13 point defects in crystals that contain germanium. Columns: outward shift of the neighbours and maximum shift of a host atom. Values calculated with GFN1-xTB, run in tblite.

| crystal | crystal structure | defect | mean outward shift of neighbours (Å) | max. shift of a host atom (Å) |
|---|---|---|---|---|
| Si3Ge4Sn | P3m1 | Si-on-Ge antisite (site 5 of 8), cell of 48 atoms | 0.0 | 0.061 |
| SiGe3 | P3m1 | Ge vacancy (site 2 of 6), cell of 31 atoms | -0.1 | 0.116 |
| Si2GeSn | P-4m2 | Ge-on-Sn antisite, cell of 32 atoms | -0.2 | 0.156 |
| GeSn | R-3m | Sn-on-Ge antisite, cell of 28 atoms | 0.2 | 0.162 |
| Si4Ge5Sn | Cm | Sn-on-Si antisite (site 4 of 4), cell of 30 atoms | 0.2 | 0.186 |
| SiGe7Sn4 | P3m1 | Ge-on-Sn antisite (site 1 of 4), cell of 36 atoms | -0.2 | 0.197 |
| Si7Ge8Sn | Cm | Si vacancy (site 1 of 7), cell of 31 atoms | -0.2 | 0.244 |
| SiGe | Pmma | Si vacancy, −1.2% biaxial strain in the (100) plane, cell of 31 atoms | -0.2 | 0.281 |
| Si5Ge2Sn | R3m | Sn-on-Si antisite (site 1 of 5), cell of 32 atoms | 0.2 | 0.500 |
| Si3Ge | P3m1 | Ge vacancy, −1.5% biaxial strain in the (0001) plane, cell of 35 atoms | -0.5 | 0.520 |
| Si4GeSn3 | P2 | Ge vacancy, cell of 31 atoms | -0.5 | 1.046 |
| Si2GeSn3 | P3m1 | Ge vacancy, cell of 23 atoms | -0.7 | 1.326 |
| Ge11Sn5 | Pmm2 | Sn vacancy (site 2 of 3), cell of 31 atoms | -0.8 | 2.550 |

Crystals with a larger maximum shift of a host atom mostly have a smaller outward shift of the neighbours. Exception: the Sn-on-Si antisite in Si5Ge2Sn has the larger maximum shift of a host atom (0.500 Å vs 0.156 Å for the Ge-on-Sn antisite in Si2GeSn), but its outward shift of the neighbours is larger (0.2 Å vs -0.2 Å). The largest maximum shift of a host atom belongs to the Sn vacancy in Ge11Sn5 (2.550 Å) and the smallest to the Si-on-Ge antisite in Si3Ge4Sn (0.061 Å).